# Computed formation energies of crystals of space group P3m1

The following table presents the formation energies of 11 crystals of space group P3m1, as calculated with rev-vdW-DF2 using CP2K. The column for mean atomic mass is derived from the composition of each crystal rather than from the calculations.

| crystal | formation energy (eV/atom) | mean atomic mass (u) |
|---|---|---|
| NbSi7Ge4C4 | 0.1730 | 39.3 |
| HfSi7Ge4C4 | 0.1460 | 44.6 |
| HfSi3Ge2C2 | 0.0597 | 54.0 |
| Ti2Ge2SnC | 0.1591 | 62.0 |
| Hf3Si3Ge2C4 | −0.0237 | 67.8 |
| ZrTiSn2Se4S4 | −0.8756 | 68.4 |
| GeSn2Se3S3 | −0.3128 | 71.5 |
| ZrMoSn2Se4S4 | −0.6421 | 72.4 |
| Al5InSb6 | −0.1691 | 81.7 |
| Ag2PbAsI | −0.1667 | 125.0 |
| HgCdTe2 | −0.2281 | 142.1 |

In general, the formation energy tends to be lower where the mean atomic mass is higher. One deviation concerns Ag2PbAsI and ZrTiSn2Se4S4. The mean atomic mass is higher for Ag2PbAsI, at 125.0 u against 68.4 u, but the formation energy of Ag2PbAsI, −0.1667 eV/atom, is higher than that of ZrTiSn2Se4S4, −0.8756 eV/atom.

Another exception concerns Al5InSb6, whose mean atomic mass of 81.7 u is higher than the 71.5 u of GeSn2Se3S3, while its formation energy of −0.1691 eV/atom is nonetheless higher than the −0.3128 eV/atom of GeSn2Se3S3. For Hf3Si3Ge2C4 the mean atomic mass is 67.8 u and for ZrTiSn2Se4S4 it is 68.4 u, almost the same value, while the formation energy amounts to −0.0237 eV/atom for the former and −0.8756 eV/atom for the latter. On average, the formation energy is −0.6102 eV/atom for the 3 crystals that contain selenium and −0.0062 eV/atom for the others.

These calculations make no statement about whether the crystals can all be obtained, and certain of them are known only as computed structures.